Calculated effective electron mass and minimum direct gap: crystals of space group Pmm2

Let me start with what is in the table: 8 crystals of space group Pmm2 and their effective electron mass and minimum direct gap, each value from a GPAW 26.7.0 calculation with r2SCAN. For the structures, we used ones already relaxed with PBEsol, a separate method from the one used here.

```
crystal,electron mass (mₑ),minimum direct gap (eV)
B4SbAsP2,0.30,0.92
Ga5InP6,0.32,1.78
Ga4SbAsP2,0.11,0.83
Sr2NbBiO6,1.85,2.34
BaZrSnPbO6,0.46,3.70
GaIn3P4,0.09,1.25
BaSrZr2O6,0.59,4.13
Al4SbAsP2,0.28,1.02
```

- There's a trend here: go to a larger minimum direct gap and the effective electron mass tends to be larger too.
- Not every pair fits. With 1.25 eV, GaIn3P4 has a larger minimum direct gap than B4SbAsP2 (0.92 eV), and still its effective electron mass of 0.09 mₑ is smaller than that of B4SbAsP2, 0.30 mₑ.
- Nothing in the table has a minimum direct gap above that of BaSrZr2O6, 4.13 eV, or below that of Ga4SbAsP2, 0.83 eV.
- Here's one grouping: 3 crystals that contain oxygen, with a mean minimum direct gap of 3.39 eV, and the others, with a mean of 1.16 eV.
- For B4SbAsP2 0.92 eV, Al4SbAsP2 1.02 eV, Ga4SbAsP2 0.83 eV, where one element steps down a group, the minimum direct gap does not rise or fall consistently from one crystal to the next.